### Calculated formation energy, lattice parameter a and density of states near the Fermi level for crystals of space group P3m1 that contain carbon

The table lists formation energy, lattice parameter a and density of states near the Fermi level for 8 crystals of space group P3m1 that contain carbon, calculated with PBE in VASP.

| crystal | formation energy (eV/atom) | a (Å) | DOS within 0.2 eV of the Fermi level (states/eV per atom) |
|---|---|---|---|
| NbCr2CN2 | -0.4425 | 2.804 | 0.368 |
| Si2SnC5 | 0.8209 | 3.109 | 0.117 |
| ZrNb3Mo2C3 | -0.4341 | 3.134 | 0.514 |
| V4MoAs4C | -0.3023 | 3.144 | 0.501 |
| HfMo2SiC2 | -0.2133 | 3.150 | 0.779 |
| TaWSi2C4 | 0.1120 | 3.177 | 0.407 |
| HfNbWC3 | -0.5144 | 3.181 | 0.357 |
| Ta3NbC2N2 | -0.3681 | 3.268 | 0.593 |

In formation energy, the table spans from HfNbWC3, at -0.5144 eV/atom, up to Si2SnC5, at 0.8209 eV/atom. Sorting the crystals by formation energy does not bring any clear order into their lattice parameters a. Among the 3 crystals that contain silicon, the formation energy averages 0.2399 eV/atom. For the remaining crystals, the average is -0.4123 eV/atom.